# Density of states near the Fermi level and volume per atom of crystals that contain copper

The table lists the density of states near the Fermi level and volume per atom of 13 crystals that contain copper, all calculated with PW91 in SIESTA.

```
crystal            DOS within 0.2 eV of the Fermi level (states/eV per atom)  volume per atom (Å³)
Al2NiCu (P4/mmm)                                                        0.22                12.737
Cu2Ag3AuSn2 (Pm)                                                        0.28                17.939
GaCu3 (P6_3/mmc)                                                        0.29                12.700
ZrCuPb (P6_3/mmc)                                                       0.40                20.045
Cu2AuSn (P-6m2)                                                         0.41                18.258
Ni3Cu3Sn2 (R-3m)                                                        0.44                13.844
CuPd2Sb (P-6m2)                                                         0.46                18.862
AlNiCuPt (F-43m)                                                        0.51                13.239
Ni4CuAgSn2 (R-3m)                                                       0.57                14.246
Ni4CuPdSn2 (R-3m)                                                       0.62                13.954
MgCuO2 (R-3m)                                                           0.78                 9.805
Ba2CuTe3 (P-6)                                                          0.96                48.982
CuRu2 (CdI2 type)                                                       1.17                13.551
```

Knowing the volume per atom of a crystal here tells little about its density of states near the Fermi level. MgCuO2 has the smallest volume per atom of the set and Ba2CuTe3 the largest, with 9.805 Å³ and 48.982 Å³.